## Results for crystals of space group R3c: minimum direct gaps

The table lists the minimum direct gaps of 11 crystals of space group R3c, calculated with LDA in Quantum ESPRESSO 7.5. Before the present calculations, each structure was relaxed with PBEsol. Unlike the other columns, the mean atomic mass follows from the formula alone.

| crystal | mean atomic mass (u) | minimum direct gap (eV) |
|---|---|---|
| GaInO3 | 46.51 | 1.74 |
| Au3SbS3 | 115.55 | 0.98 |
| BiFeO3 | 62.56 | 0.78 |
| Ag3SbS3 | 77.36 | 0.93 |
| Na3SbS3 | 40.99 | 2.50 |
| Cu3SbS3 | 58.37 | 1.15 |
| LiTaO3 | 47.18 | 3.71 |
| Ag3AsS3 | 70.67 | 1.36 |
| AlBiO3 | 56.79 | 2.93 |
| ScAlO3 | 23.99 | 4.77 |
| ScInO3 | 41.55 | 2.79 |

The mean atomic mass mostly decreases as the minimum direct gap increases, with some exceptions. LiTaO3 is an exception to this: its minimum direct gap is larger than that of Na3SbS3 (3.71 eV against 2.50 eV), yet its mean atomic mass is higher (47.18 u against 40.99 u).